The maximum gap near the Fermi level, defect formation energy and maximum atomic spin moment of 6 point defects in crystals that contain aluminium in this table come from rev-vdW-DF2 calculations in VASP.

```
crystal,crystal structure,defect,max. gap near the Fermi level (eV),defect formation energy (eV),max. spin moment of an atom (μB)
AlHO2,Cmc2_1,"Al vacancy, cell of 31 atoms",5.263,12.73,0.375
AlBN2,Cm,"B vacancy, cell of 31 atoms",2.273,7.80,0.613
AlB3N4,Pm,"N vacancy (site 1 of 4), cell of 31 atoms",1.938,6.58,0.124
Al2GaBN4,Pm,"Ga vacancy, cell of 31 atoms",1.801,6.32,0.449
ScAlCl6,R3,"Cl vacancy (site 2 of 2), cell of 31 atoms",3.790,4.07,0.317
AlPSe4,I222,"Al vacancy, cell of 35 atoms",0.962,3.46,0.194
```

- Maximum gap near the Fermi level ranges from 0.962 eV for the Al vacancy in AlPSe4 to 5.263 eV for the Al vacancy in AlHO2.
- Crystals with a higher defect formation energy mostly have a larger maximum gap near the Fermi level as well.
- The N vacancy in AlB3N4 does not fit this trend. Its defect formation energy is higher than that of the Cl vacancy in ScAlCl6 (6.58 eV against 4.07 eV), yet its maximum gap near the Fermi level is smaller (1.938 eV against 3.790 eV).
- Among the 3 crystals that contain boron, the mean maximum gap near the Fermi level is 2.004 eV. Among the others it is 3.338 eV.